Volume per atom and density of crystals of two elements

Calculations with Tersoff in LAMMPS 22 Jul 2025 give the volume per atom and density of the 13 crystals of two elements listed in the table below.

| crystal | structure | volume per atom (Å³) | density (g/cm³) |
|---|---|---|---|
| Si5Ge | Pm | 20.436 | 2.885 |
| Si11Ge3 | R3m | 20.556 | 3.040 |
| Si6C | R3m | 16.881 | 2.537 |
| Si11Ge | P-4m2 | 20.235 | 2.609 |
| GaAs | zinc blende | 22.578 | 5.319 |
| Si9C | Cm | 17.499 | 2.513 |
| SiGe | R-3m | 21.280 | 3.929 |
| Si3Ge | P2_1/m | 20.639 | 3.156 |
| Si13Ge3 | Pm | 20.487 | 2.953 |
| GaAs | wurtzite | 22.578 | 5.319 |
| Si5Ge3 | Pmm2 | 20.953 | 3.550 |
| Si3Ge5 | P1 | 19.931 | 4.659 |
| Si5Ge | P2/m | 20.436 | 2.885 |

Crystals with a higher density tend to have a larger volume per atom as well, though the rule is not without exceptions. One departure from the rule is found in Si3Ge5, whose density of 4.659 g/cm³ is higher than the 3.040 g/cm³ of Si11Ge3, while its volume per atom of 19.931 Å³ is smaller than the 20.556 Å³ of Si11Ge3. The mean atomic mass divided by the volume per atom gives the density. A factor of 1.6605 converts this from u per Å³ to g/cm³.